**Calculated band gaps of crystals that contain chlorine**

We calculate the band gaps of 8 crystals that contain chlorine with PBEsol+SOC, using VASP, and collect the results in the table below. The structures come from an earlier relaxation with PBEsol, not with the method used here. The formula alone fixes the mean atomic mass, so this column does not come from the calculations.

```json
[
  {"crystal": "CsVCl3", "structure": "P6_3/mmc", "mean atomic mass (u)": 58, "band gap (eV)": 0.0},
  {"crystal": "CsSrCl3", "structure": "Cm", "mean atomic mass (u)": 65, "band gap (eV)": 5.0},
  {"crystal": "CsNbCl3", "structure": "P6_3/mmc", "mean atomic mass (u)": 66, "band gap (eV)": 0.0},
  {"crystal": "Cs2TeCl6", "structure": "Fm-3m", "mean atomic mass (u)": 67, "band gap (eV)": 2.5},
  {"crystal": "CsSrBrCl2", "structure": "P4mm", "mean atomic mass (u)": 74, "band gap (eV)": 4.6},
  {"crystal": "CsSrBr2Cl", "structure": "Pm", "mean atomic mass (u)": 83, "band gap (eV)": 4.3},
  {"crystal": "CsTaCl3", "structure": "P6_3/mmc", "mean atomic mass (u)": 84, "band gap (eV)": 0.0},
  {"crystal": "GdBi2ClO4", "structure": "P4/mmm", "mean atomic mass (u)": 84, "band gap (eV)": 0.7}
]
```

This set of crystals shows no clear link between band gap and mean atomic mass. Split the table into the 3 crystals that contain strontium and the rest. The mean band gap is 4.6 eV in the first group and 0.6 eV in the second.